# Density and mean nearest-neighbour distance in a set of crystals of space group P3m1

This entry holds the density and mean nearest-neighbour distance of 10 crystals of space group P3m1, as calculated with PET-MAD-S 1.6 in UPET. The mean atomic masses were worked out from the formulas alone.

| crystal | density (g/cm³) | mean atomic mass (u) | mean nearest-neighbour distance (Å) |
|---|---|---|---|
| AuPtSnBi | 12.8 | 179.94 | 2.7637 |
| CdHgTeSe | 6.7 | 129.89 | 2.7220 |
| InPd | 9.5 | 110.62 | 2.6761 |
| MgZn2Se3 | 4.5 | 65.33 | 2.4710 |
| Al5Ga3As8 | 4.3 | 58.97 | 2.4571 |
| AlGa2As3 | 4.7 | 65.20 | 2.4542 |
| BeCdHgSe3 | 6.2 | 93.15 | 2.4422 |
| Zr2Hf3W3C4 | 12.3 | 109.79 | 2.3506 |
| Si11C | 2.4 | 26.75 | 2.2353 |
| SiC2 | 3.3 | 17.37 | 1.7145 |

- Broadly, a larger mean nearest-neighbour distance comes with a higher mean atomic mass in this table, although the pattern is not strict.
- For Al5Ga3As8 and Zr2Hf3W3C4 the order is different: Al5Ga3As8 has the larger mean nearest-neighbour distance (2.4571 Å versus 2.3506 Å), while its mean atomic mass (58.97 u) is lower than that of Zr2Hf3W3C4 (109.79 u).
- AuPtSnBi has the largest mean nearest-neighbour distance here, at 2.7637 Å, and SiC2 the smallest, at 1.7145 Å.

Some of these crystals exist only on paper, and calculations of this kind cannot show whether all of them can be made.